This table covers 10 crystals of space group R3 that contain oxygen. Its columns give the maximum atomic spin moments. The numbers come from PBE+U calculations run in GPAW. Before these calculations, the structures were relaxed. The method used for that step was PBEsol. Note the mean atomic mass in the table. It depends only on the formula and is not a calculation result.

```
crystal,mean atomic mass (u),max. spin moment of an atom (μB)
AlFe2BiO6,44.4,4.12
Ga3FeO6,36.1,4.20
MnFeSb2O6,45.0,4.08
ScFe2BiO6,46.2,4.12
Ni3WO6,45.6,1.78
FeRuBi2O6,67.1,4.08
Ti2ZnNiO6,31.6,1.79
AlFeBi2O6,59.7,4.13
Ni3TeO6,40.0,1.79
Cu2GeSnO6,41.4,0.64
```

Which crystal has the largest maximum atomic spin moment? The answer is Ga3FeO6, with 4.20 μB. The smallest maximum atomic spin moment is found for Cu2GeSnO6, with 0.64 μB. We looked for a connection between the mean atomic mass and the maximum atomic spin moment. In this table, none is clearly visible.

The table contains 6 crystals that contain iron. For these, the mean maximum atomic spin moment comes to 4.12 μB. For all others it comes to 1.50 μB. A similar mean atomic mass does not mean a similar maximum atomic spin moment. ScFe2BiO6 has 46.2 u and Ni3WO6 has 45.6 u. Yet their maximum atomic spin moment values are 4.12 μB and 1.78 μB.